For 10 crystals that contain zirconium, we calculate the maximum zone-centre phonon frequency without LO shift and mean nearest-neighbour distance with MACE-MPA-0, running the calculations in MACE, and collect the results in the table below.

| crystal | max. phonon at Γ, no LO shift (cm⁻¹) | mean nearest-neighbour distance (Å) |
|---|---|---|
| ZrNbMo2 (Heusler) | 191.8 | 2.8541 |
| BaZrS3 (P3m1) | 369.8 | 2.6935 |
| ZrTaSi2 (P4/mmm) | 370.2 | 2.6137 |
| Zr3MoSi4 (Pm) | 365.8 | 2.5559 |
| ZrIn3N4 (Pm-3m) | 386.5 | 2.3598 |
| Ba3Zr2HfO9 (Cmmm) | 738.6 | 2.2846 |
| NaLuZr2O6 (Fm-3m) | 880.2 | 2.2372 |
| BaZrHfPbO6 (I-4) | 750.0 | 2.2338 |
| ZrZnAgC2 (I-4m2) | 475.7 | 2.1311 |
| ZrHf2NbO8 (C222) | 637.4 | 2.0709 |

Between ZrNbMo2, at 191.8 cm⁻¹, and NaLuZr2O6, at 880.2 cm⁻¹, lie the maximum zone-centre phonon frequencies without LO shift of all the other crystals. Where the mean nearest-neighbour distance is larger, the maximum zone-centre phonon frequency without LO shift tends to be lower. With a mean nearest-neighbour distance of 2.2372 Å, NaLuZr2O6 outranks ZrHf2NbO8 at 2.0709 Å. Its maximum zone-centre phonon frequency without LO shift, however, comes out higher: 880.2 cm⁻¹ for NaLuZr2O6 against 637.4 cm⁻¹ for ZrHf2NbO8. Ba3Zr2HfO9 and ZrZnAgC2 break the pattern too. Ba3Zr2HfO9 has the larger mean nearest-neighbour distance, 2.2846 Å against 2.1311 Å, yet its maximum zone-centre phonon frequency without LO shift of 738.6 cm⁻¹ is higher than the 475.7 cm⁻¹ of ZrZnAgC2.